For 13 crystals of space group R3m that contain phosphorus we calculated the lattice parameter a and density with PET-OMAD-S+D3(BJ) in UPET, and the results are in the table below.

| crystal | a (Å) | density (g/cm³) |
|---|---|---|
| Ga5As3P2 | 3.90 | 5.03 |
| GaBPN | 3.17 | 4.55 |
| Al3Ga2As3P2 | 3.91 | 3.98 |
| AlGa3AsP3 | 3.85 | 4.15 |
| Al2SbP | 4.05 | 3.61 |
| AlGa4P5 | 3.81 | 3.90 |
| AlIn3P4 | 4.04 | 4.39 |
| Ga5AsP4 | 3.84 | 4.54 |
| Al2Ga3P5 | 3.82 | 3.52 |
| AlGaIn2P4 | 3.97 | 4.22 |
| GaIn3As3P | 4.15 | 5.48 |
| Al4AsP3 | 3.87 | 2.79 |
| AlInAsP | 4.03 | 4.40 |

Of all crystals in the table, GaIn3As3P has the largest lattice parameter a (4.15 Å) and GaBPN the smallest lattice parameter a (3.17 Å). Sorting by lattice parameter a does not bring the density into any recognisable order. The lattice parameter a hardly differs between Ga5As3P2 (3.90 Å) and Al4AsP3 (3.87 Å). The density does, though: 5.03 g/cm³ for Ga5As3P2, 2.79 g/cm³ for Al4AsP3.